# Mean nearest-neighbour distance, minimum optical phonon frequency and maximum zone-centre phonon frequency without LO shift of crystals of space group P6_3/mmc

This table holds the mean nearest-neighbour distance, minimum optical phonon frequency and maximum zone-centre phonon frequency without LO shift of 16 crystals of space group P6_3/mmc. The numbers come from PET-MAD-S 1.6 calculations run in UPET 0.3.1.

| crystal | mean nearest-neighbour distance (Å) | min. optical phonon at Γ (cm⁻¹) | max. phonon at Γ, no LO shift (cm⁻¹) |
|---|---|---|---|
| Rb3Sb | 3.7158 | 31.79 | 92.2 |
| RbCl | 3.2373 | 43.49 | 135.1 |
| ThCd3 | 3.1498 | 19.40 | 143.8 |
| Ti3Al | 2.8239 | 138.90 | 305.3 |
| Re | 2.7448 | 82.08 | 154.0 |
| ScZnAu | 2.7090 | 60.67 | 259.1 |
| LiAuS | 2.6176 | -46.21 | 246.2 |
| CdCuSi | 2.5270 | 22.74 | 317.8 |
| Zr2TiN | 2.4807 | 50.42 | 451.7 |
| Hf2SnC | 2.4741 | 53.49 | 570.4 |
| BeAgAs | 2.4592 | -61.08 | 581.7 |
| CaCuN | 2.2862 | 119.97 | 288.5 |
| ZrHfN2 | 2.2583 | 85.89 | 602.4 |
| Ti4AlN3 | 2.1805 | 70.26 | 594.2 |
| Ta3C2 | 2.1641 | -75.71 | 672.5 |
| Ru2B3 | 2.0507 | 106.84 | 722.5 |

As a rule, a larger mean nearest-neighbour distance comes with a lower maximum zone-centre phonon frequency without LO shift. There may be exceptions. The trend is not strict. For Ti3Al the mean nearest-neighbour distance is 2.8239 Å, for LiAuS it is 2.6176 Å. So Ti3Al has the larger mean nearest-neighbour distance. But the maximum zone-centre phonon frequency without LO shift of Ti3Al (305.3 cm⁻¹) is higher than that of LiAuS (246.2 cm⁻¹). Compare CaCuN and ZrHfN2. The mean nearest-neighbour distance is nearly equal (2.2862 Å and 2.2583 Å). The maximum zone-centre phonon frequency without LO shift, however, is 288.5 cm⁻¹ and 602.4 cm⁻¹. Negative entries in the phonon table are imaginary frequencies. If one appears, the structure is not stable as given.